**Results for films with (11-20) faces: electron affinity, ionisation energy and band gap**

The table gives electron affinity, ionisation energy and band gap for 14 films with (11-20) faces, calculated with PBE0@PBE in GPAW. Relaxation of the structures was done first, with PBEsol.

| crystal | crystal structure | film | electron affinity (eV) | ionisation energy (eV) | band gap (eV) |
|---|---|---|---|---|---|
| CdSnO3(11-20) | R-3 | 5.5 Å | 4.851 | 8.267 | 3.416 |
| LaAlO3(11-20) | R-3c | 10.7 Å | 1.589 | 7.826 | 6.236 |
| CdZnS2(11-20) | P3m1 | 3.9 Å | 2.917 | 7.404 | 4.487 |
| Zn2SeS(11-20) | R3m | 3.9 Å | 2.637 | 7.074 | 4.437 |
| ZnHgSeS(11-20) | R3m | 8.1 Å | 3.904 | 6.722 | 2.817 |
| LiInO2(11-20) | R-3m | 4.8 Å | 3.288 | 6.719 | 3.431 |
| GaInN2(11-20) | – | 8 Å, In at the surface | 4.129 | 6.503 | 2.374 |
| Al2B3SbN6(11-20) | – | 9 Å, Sb at the surface | 1.127 | 6.093 | 4.965 |
| In2AsP(11-20) | R3m | 6.3 Å | 4.058 | 5.725 | 1.667 |
| TlBiS2(11-20) | R-3m | 8.2 Å | 2.780 | 5.483 | 2.703 |
| TlBiTeSe(11-20) | R3m | 4.4 Å | 2.981 | 5.446 | 2.466 |
| Mg3P2(11-20) | P-3m1 | 6.2 Å | 3.396 | 5.384 | 1.988 |
| GeTe(11-20) | R3m | 10.4 Å | 3.850 | 5.207 | 1.357 |
| K4ZnAs2(11-20) | R-3m | 8.5 Å | 2.158 | 3.639 | 1.480 |

On the whole, the ionisation energy is higher where the band gap is larger. Al2B3SbN6(11-20) and CdSnO3(11-20) are an exception. The band gap of Al2B3SbN6(11-20), 4.965 eV, exceeds that of CdSnO3(11-20), 3.416 eV, yet the ionisation energy of Al2B3SbN6(11-20) is lower: 6.093 eV against 8.267 eV. Among the crystals, the 3 that contain oxygen average 4.361 eV in band gap. The others average 2.795 eV.